For 15 crystals that contain tantalum I calculated the density, density of states near the Fermi level, mean nearest-neighbour distance and formation energy with PBE, using the unnamed code, and collected the results in the table below.

```json
[
  {"crystal": "TiTa3", "structure": "Fm-3m", "density (g/cm³)": 13.66, "DOS within 0.2 eV of the Fermi level (states/eV per atom)": 1.75, "mean nearest-neighbour distance (Å)": 2.857, "formation energy (eV/atom)": 0.0509},
  {"crystal": "TaWMo2", "structure": "Cmm2", "density (g/cm³)": 14.09, "DOS within 0.2 eV of the Fermi level (states/eV per atom)": 0.44, "mean nearest-neighbour distance (Å)": 2.733, "formation energy (eV/atom)": -0.0644},
  {"crystal": "Ti2Ta2NbSi5", "structure": "R3m", "density (g/cm³)": 6.81, "DOS within 0.2 eV of the Fermi level (states/eV per atom)": 0.58, "mean nearest-neighbour distance (Å)": 2.556, "formation energy (eV/atom)": -0.2494},
  {"crystal": "TaVSe5", "structure": "Pm", "density (g/cm³)": 5.54, "DOS within 0.2 eV of the Fermi level (states/eV per atom)": 0.70, "mean nearest-neighbour distance (Å)": 2.463, "formation energy (eV/atom)": -0.3191},
  {"crystal": "Hf2TiTaSi4", "structure": "Pmm2", "density (g/cm³)": 8.78, "DOS within 0.2 eV of the Fermi level (states/eV per atom)": 0.57, "mean nearest-neighbour distance (Å)": 2.661, "formation energy (eV/atom)": -0.3951},
  {"crystal": "TaNb3P4", "structure": "Pm", "density (g/cm³)": 7.03, "DOS within 0.2 eV of the Fermi level (states/eV per atom)": 0.69, "mean nearest-neighbour distance (Å)": 2.452, "formation energy (eV/atom)": -0.4000},
  {"crystal": "TaNbSiC", "structure": "R3m", "density (g/cm³)": 9.16, "DOS within 0.2 eV of the Fermi level (states/eV per atom)": 0.68, "mean nearest-neighbour distance (Å)": 2.326, "formation energy (eV/atom)": -0.4288},
  {"crystal": "TaNbC2", "structure": "P4/mmm", "density (g/cm³)": 11.00, "DOS within 0.2 eV of the Fermi level (states/eV per atom)": 0.34, "mean nearest-neighbour distance (Å)": 2.240, "formation energy (eV/atom)": -0.6354},
  {"crystal": "Ta4NbC5", "structure": "C2/m", "density (g/cm³)": 12.97, "DOS within 0.2 eV of the Fermi level (states/eV per atom)": 0.33, "mean nearest-neighbour distance (Å)": 2.227, "formation energy (eV/atom)": -0.6552},
  {"crystal": "HfTaCN", "structure": "P3m1", "density (g/cm³)": 13.46, "DOS within 0.2 eV of the Fermi level (states/eV per atom)": 0.69, "mean nearest-neighbour distance (Å)": 2.272, "formation energy (eV/atom)": -0.7082},
  {"crystal": "Ta2NbVN4", "structure": "P3m1", "density (g/cm³)": 9.29, "DOS within 0.2 eV of the Fermi level (states/eV per atom)": 0.36, "mean nearest-neighbour distance (Å)": 1.948, "formation energy (eV/atom)": -0.7658},
  {"crystal": "ZrTa2NbN4", "structure": "P3m1", "density (g/cm³)": 9.16, "DOS within 0.2 eV of the Fermi level (states/eV per atom)": 0.43, "mean nearest-neighbour distance (Å)": 2.012, "formation energy (eV/atom)": -0.8382},
  {"crystal": "HfTaC2", "structure": "P4/mmm", "density (g/cm³)": 13.48, "DOS within 0.2 eV of the Fermi level (states/eV per atom)": 0.27, "mean nearest-neighbour distance (Å)": 2.274, "formation energy (eV/atom)": -0.8383},
  {"crystal": "HfTaN2", "structure": "P4/nmm", "density (g/cm³)": 14.29, "DOS within 0.2 eV of the Fermi level (states/eV per atom)": 0.36, "mean nearest-neighbour distance (Å)": 2.207, "formation energy (eV/atom)": -1.2415},
  {"crystal": "TaRuO4", "structure": "Cmmm", "density (g/cm³)": 8.32, "DOS within 0.2 eV of the Fermi level (states/eV per atom)": 0.54, "mean nearest-neighbour distance (Å)": 2.008, "formation energy (eV/atom)": -1.8829}
]
```

There is a general tendency for the formation energy to be higher when the mean nearest-neighbour distance is larger, but it is a tendency, not a strict rule. HfTaC2 and Ta4NbC5 go against the trend. The mean nearest-neighbour distance is larger for HfTaC2 (2.274 Å versus 2.227 Å), but the formation energy of HfTaC2 (-0.8383 eV/atom) is lower than that of Ta4NbC5 (-0.6552 eV/atom). Of all the entries, Ta2NbVN4 has the smallest mean nearest-neighbour distance (1.948 Å), while TiTa3 has the largest (2.857 Å). With a mean nearest-neighbour distance of 2.012 Å for ZrTa2NbN4 and 2.008 Å for TaRuO4, the two are close in that respect, yet the formation energy is quite different (-0.8382 eV/atom versus -1.8829 eV/atom). As a rule, PBE overestimates volumes slightly, so the densities come out slightly low.